This entry records Poisson's ratio, elastic constant C33 and Young's modulus for 12 crystals of space group R3 that contain oxygen. None of the values are measured: each comes from a SevenNet-0 calculation in SevenNet.

```
crystal	Poisson's ratio	C33 (GPa)	Young's modulus (GPa)
ScTiAl2O6	0.310	247.0	211
Mg2HfSiO6	0.274	221.7	209
Lu2ScAlO6	0.290	195.5	201
LuAlGa2O6	0.313	258.3	198
ScAlSnPbO6	0.311	199.8	153
Na2TaNbO6	0.299	184.6	134
ScAlBi2O6	0.288	153.1	130
V3AlO6	0.394	245.5	115
LiTaNbAgO6	0.332	179.5	102
CoSnBi2O6	0.346	103.8	77
In3AsO6	0.386	107.7	67
CsKHfH6O6	0.369	41.9	23
```

There is a general tendency in the table for a higher Poisson's ratio to go with a lower Young's modulus, although it does not hold for every pair. It does not hold for ScTiAl2O6 against ScAlBi2O6: Poisson's ratio 0.310 against 0.288, but Young's modulus 211 GPa against 130 GPa, so the Young's modulus of ScTiAl2O6 is higher. The same happens with LuAlGa2O6 and Na2TaNbO6. With 0.313 for LuAlGa2O6 against 0.299 for Na2TaNbO6, LuAlGa2O6 has the higher Poisson's ratio, and still its Young's modulus (198 GPa) is higher than that of Na2TaNbO6 (134 GPa). The Poisson's ratio is highest for V3AlO6 (0.394) and lowest for Mg2HfSiO6 (0.274).